Crystals of space group I4mm compared by minimum direct gap and mean nearest-neighbour distance

Using VASP at the PBE level, we computed the minimum direct gap and mean nearest-neighbour distance of 9 crystals of space group I4mm. The table collects these results. Mind that the mean atomic mass was not calculated in the same sense as the other columns: it is fixed by the chemical formula. These results do not establish that each crystal can be made. Some of the structures here exist only on paper.

| crystal | mean atomic mass (u) | minimum direct gap (eV) | mean nearest-neighbour distance (Å) |
|---|---|---|---|
| Cs2InBiBrCl5 | 84.7 | 1.423 | 2.99 |
| YAlInN3 | 45.5 | 0.857 | 2.10 |
| ScAlInN3 | 38.1 | 1.018 | 2.09 |
| SnPb2TeS2 | 120.8 | 0.959 | 2.86 |
| InBiSO2 | 77.6 | 0.863 | 2.41 |
| LaMgScO4 | 38.9 | 2.933 | 1.99 |
| YMgGaO4 | 35.3 | 3.236 | 1.94 |
| SrHf2PbO6 | 74.8 | 3.618 | 2.17 |
| WGeO5 | 48.1 | 2.101 | 1.82 |

The mean nearest-neighbour distance is largest for Cs2InBiBrCl5, at 2.99 Å, and smallest for WGeO5, at 1.82 Å. Compare the mean atomic mass with the mean nearest-neighbour distance: where one is higher, the other is usually larger too. A counterexample is found in WGeO5 and ScAlInN3: 48.1 u against 38.1 u in mean atomic mass, so WGeO5 has the higher mean atomic mass, but 1.82 Å against 2.09 Å in mean nearest-neighbour distance, so its mean nearest-neighbour distance is smaller.